Below are 10 crystals that contain indium with their transverse speed of sound, shear modulus and mean nearest-neighbour distance, as calculated using tblite with GFN1-xTB.

```
crystal            transverse speed of sound (km/s)  shear modulus (GPa)  mean nearest-neighbour distance (Å)
In3AsP2 (Pmn2_1)                               2.06                 20.9                                2.587
In6AsP5 (C222)                                 2.23                 23.6                                2.588
AlGa3In2AsP5 (Cm)                              2.83                 33.2                                2.429
Ga2In2AsP3 (Cmm2)                              2.47                 28.1                                2.460
GaInP2 (R3m)                                   2.77                 32.5                                2.452
GaIn5BiP5 (Pmm2)                               1.94                 18.9                                2.591
Ga2InAs2P (Imm2)                               2.41                 29.1                                2.443
In2AsP (C2)                                    1.92                 18.8                                2.593
In5As2P3 (C2)                                  2.04                 20.7                                2.590
AlGa3InAsP4 (Cm)                               2.97                 35.3                                2.418
```

As a general tendency, a higher shear modulus goes with a higher transverse speed of sound in this table. Against the tendency, Ga2InAs2P shows a higher shear modulus than Ga2In2AsP3 (29.1 GPa vs. 28.1 GPa), while its transverse speed of sound is lower (2.41 km/s vs. 2.47 km/s). The 6 crystals that contain gallium have a mean shear modulus of 29.5 GPa. The others average 21.0 GPa. The highest shear modulus in the table belongs to AlGa3InAsP4 (35.3 GPa), the lowest to In2AsP (18.8 GPa).

Whether every crystal listed here can actually be made is not something these calculations establish. Some of them exist only on paper.